The table holds calculated band gaps for 10 crystals that contain germanium. The method was LDA, and the program was ABINIT. Before these calculations, the structures had been relaxed with PBEsol. Note the mean atomic mass column. It is taken from the formula, not from the calculations.

| crystal | structure | band gap (eV) | mean atomic mass (u) |
|---|---|---|---|
| GePb2C | R3m | 0.00 | 124.8 |
| GeSn | wurtzite | 0.00 | 95.7 |
| GeSn | NiAs type | 0.00 | 95.7 |
| Hf2SiGeO8 | I-4m2 | 4.80 | 48.8 |
| WGe3O8 | Immm | 0.00 | 44.1 |
| Ge3N4 | I-43d | 1.92 | 39.1 |
| ZrGeO4 | Cmmm | 1.29 | 38.0 |
| MgZnGe2O4 | Pm | 1.78 | 37.4 |
| HfSi3Ge2N8 | C2 | 1.96 | 37.1 |
| Si5GeN8 | R-3m | 2.35 | 23.2 |

Sort the crystals by mean atomic mass. The band gap then mostly falls. So a higher mean atomic mass tends to mean a smaller band gap. Not every pair follows the trend. Take Hf2SiGeO8 and MgZnGe2O4, with a mean atomic mass of 48.8 u and 37.4 u. The band gap values are 4.80 eV and 1.78 eV. So the band gap of Hf2SiGeO8 is larger, against the trend. Split the table in two. The 3 crystals that contain silicon have a mean band gap of 3.04 eV. The rest have 0.71 eV.